These are my PBE results from FLEUR for 9 crystals that contain zinc, listing the effective hole mass, band gap and effective electron mass of each. For the structures I used LDA relaxations done in advance, with a different method from the one used here.

```
crystal,structure,hole mass (mₑ),band gap (eV),electron mass (mₑ)
Zn4WO7,F-43m,1.984,2.698,1.151
Ca5ZnO6,P-3m1,0.919,3.616,0.689
Mg5ZnO6,P-3m1,1.682,3.792,0.416
Mg4ZnO5,Immm,2.118,3.556,0.349
Mg2ZnO3,P-3m1,1.073,3.403,0.326
MgZnGe2O6,R3,2.130,3.269,0.296
CdZnS2,P-4m2,0.341,1.598,0.158
Zn3Te2Se,P3m1,0.209,0.792,0.112
ZnCdHgTe3,Imm2,0.092,0.401,0.038
```

As a rough trend, the entries with a larger effective electron mass also have a larger band gap. It doesn't hold for every pair. For Zn4WO7 I get an effective electron mass of 1.151 mₑ and a band gap of 2.698 eV, for Mg4ZnO5 an effective electron mass of 0.349 mₑ and a band gap of 3.556 eV, so Zn4WO7 has the larger effective electron mass but its band gap is smaller. The 6 crystals that contain oxygen have a mean band gap of 3.389 eV, the others one of 0.930 eV. The band gap ranges from 0.401 eV for ZnCdHgTe3 up to 3.792 eV for Mg5ZnO6.